The density, maximum zone-centre phonon frequency without LO shift and mean nearest-neighbour distance reported here for 12 crystals that contain copper are calculated values. They were obtained with GPAW 26.7.0, using PBEsol.

```json
[
  {"crystal": "Cs3CuGe4 (Pmmn)", "density (g/cm³)": 4.6, "max. phonon at Γ, no LO shift (cm⁻¹)": 270.87, "mean nearest-neighbour distance (Å)": 2.8905},
  {"crystal": "MgCuSb (half-Heusler)", "density (g/cm³)": 6.0, "max. phonon at Γ, no LO shift (cm⁻¹)": 219.43, "mean nearest-neighbour distance (Å)": 2.6671},
  {"crystal": "CuAgCl2 (P4/mmm)", "density (g/cm³)": 5.5, "max. phonon at Γ, no LO shift (cm⁻¹)": 230.57, "mean nearest-neighbour distance (Å)": 2.6323},
  {"crystal": "CuMo (P4/nmm)", "density (g/cm³)": 9.7, "max. phonon at Γ, no LO shift (cm⁻¹)": 279.90, "mean nearest-neighbour distance (Å)": 2.5531},
  {"crystal": "GaCu2Bi (P-6m2)", "density (g/cm³)": 9.4, "max. phonon at Γ, no LO shift (cm⁻¹)": 247.02, "mean nearest-neighbour distance (Å)": 2.5186},
  {"crystal": "AlCuIr (Pmmm)", "density (g/cm³)": 9.9, "max. phonon at Γ, no LO shift (cm⁻¹)": 414.23, "mean nearest-neighbour distance (Å)": 2.4404},
  {"crystal": "CuBiSeO (P4/nmm)", "density (g/cm³)": 9.0, "max. phonon at Γ, no LO shift (cm⁻¹)": 415.30, "mean nearest-neighbour distance (Å)": 2.4049},
  {"crystal": "Ga2Cu2Se3S (C2)", "density (g/cm³)": 5.3, "max. phonon at Γ, no LO shift (cm⁻¹)": 331.61, "mean nearest-neighbour distance (Å)": 2.3270},
  {"crystal": "CuCl (I4_1/amd)", "density (g/cm³)": 4.1, "max. phonon at Γ, no LO shift (cm⁻¹)": 400.71, "mean nearest-neighbour distance (Å)": 2.1246},
  {"crystal": "LaCuO2 (R-3m)", "density (g/cm³)": 5.5, "max. phonon at Γ, no LO shift (cm⁻¹)": 647.49, "mean nearest-neighbour distance (Å)": 1.9604},
  {"crystal": "InCu3O2 (R-3m)", "density (g/cm³)": 6.1, "max. phonon at Γ, no LO shift (cm⁻¹)": 599.67, "mean nearest-neighbour distance (Å)": 1.9466},
  {"crystal": "Cu4HN (P-43m)", "density (g/cm³)": 7.0, "max. phonon at Γ, no LO shift (cm⁻¹)": 1381.29, "mean nearest-neighbour distance (Å)": 1.6596}
]
```

Where the mean nearest-neighbour distance is larger, the maximum zone-centre phonon frequency without LO shift is mostly lower. An exception to this trend is Cs3CuGe4: its mean nearest-neighbour distance is larger than that of CuAgCl2 (2.8905 Å vs 2.6323 Å), yet its maximum zone-centre phonon frequency without LO shift is higher (270.87 cm⁻¹ vs 230.57 cm⁻¹). Of the crystals listed, Cu4HN has the highest maximum zone-centre phonon frequency without LO shift (1381.29 cm⁻¹) and MgCuSb the lowest maximum zone-centre phonon frequency without LO shift (219.43 cm⁻¹).